# Crystals that contain palladium: calculated densities of states near the Fermi level

Here we compare 12 crystals that contain palladium in terms of their densities of states near the Fermi level. The values were computed with WC, using SIESTA. Before these calculations, all structures were relaxed with PBE. Only the mean atomic mass is not a calculated quantity here. It is determined by the chemical formula.

<table>
<tr><th>crystal</th><th>structure</th><th>DOS within 0.2 eV of the Fermi level (states/eV per atom)</th><th>mean atomic mass (u)</th></tr>
<tr><td>Pd3Pt2</td><td>C2/m</td><td>2.01</td><td>142</td></tr>
<tr><td>BaPd2BiSb</td><td>Pmm2</td><td>0.55</td><td>136</td></tr>
<tr><td>PdTe2</td><td>CdI2 type</td><td>0.50</td><td>121</td></tr>
<tr><td>PdPtGe2</td><td>Pmc2_1</td><td>0.26</td><td>112</td></tr>
<tr><td>ZrPd6Mo</td><td>Pmm2</td><td>0.70</td><td>103</td></tr>
<tr><td>LaPd2As2</td><td>I4/mmm</td><td>0.33</td><td>100</td></tr>
<tr><td>Pd5B</td><td>I4/mmm</td><td>0.71</td><td>90</td></tr>
<tr><td>CaPd2As2</td><td>I4/mmm</td><td>0.38</td><td>81</td></tr>
<tr><td>Co3Pd</td><td>P-6m2</td><td>1.03</td><td>71</td></tr>
<tr><td>Ni3Pd</td><td>Cu3Au type</td><td>1.71</td><td>71</td></tr>
<tr><td>CoPdSiGe</td><td>Pm</td><td>0.38</td><td>67</td></tr>
<tr><td>ZnAl4Pd</td><td>I422</td><td>0.36</td><td>47</td></tr>
</table>

Of the crystals in the table, Pd3Pt2 has the highest density of states near the Fermi level, at 2.01 states/eV per atom, and PdPtGe2 the lowest, at 0.26 states/eV per atom. No clear connection between the density of states near the Fermi level and the mean atomic mass emerges from these data.